Mean nearest-neighbour distance, minimum direct gap and density across crystals of space group P-3m1

For each of 9 crystals of space group P-3m1, we calculated the mean nearest-neighbour distance, minimum direct gap and density with WC, using SIESTA.

| crystal | mean nearest-neighbour distance (Å) | minimum direct gap (eV) | density (g/cm³) |
|---|---|---|---|
| ScAlCu2O4 | 1.8865 | 2.332 | 4.827 |
| Ge3Te2S | 2.8561 | 0.212 | 5.809 |
| HfSiO4 | 1.7453 | 4.433 | 3.324 |
| Pb3Te2S | 3.1135 | 0.618 | 8.080 |
| Cs2TiF6 | 2.1530 | 5.035 | 4.388 |
| Na2LiF3 | 2.2074 | 6.658 | 2.742 |
| ZrSiO4 | 1.7533 | 4.262 | 2.227 |
| TiSiO4 | 1.6939 | 3.282 | 1.894 |
| Sr3ZrTi2O9 | 2.1206 | 2.377 | 5.229 |

At the two ends of the mean nearest-neighbour distance range stand Pb3Te2S, at the top with 3.1135 Å, and TiSiO4, at the bottom with 1.6939 Å. Where the mean nearest-neighbour distance is larger, the density is usually higher too. The trend has exceptions. Na2LiF3 has a larger mean nearest-neighbour distance than ScAlCu2O4 (2.2074 Å against 1.8865 Å), yet its density, 2.742 g/cm³, is lower than that of ScAlCu2O4, 4.827 g/cm³. The series TiSiO4 1.6939 Å, ZrSiO4 1.7533 Å, HfSiO4 1.7453 Å shows no steady trend in mean nearest-neighbour distance down the group.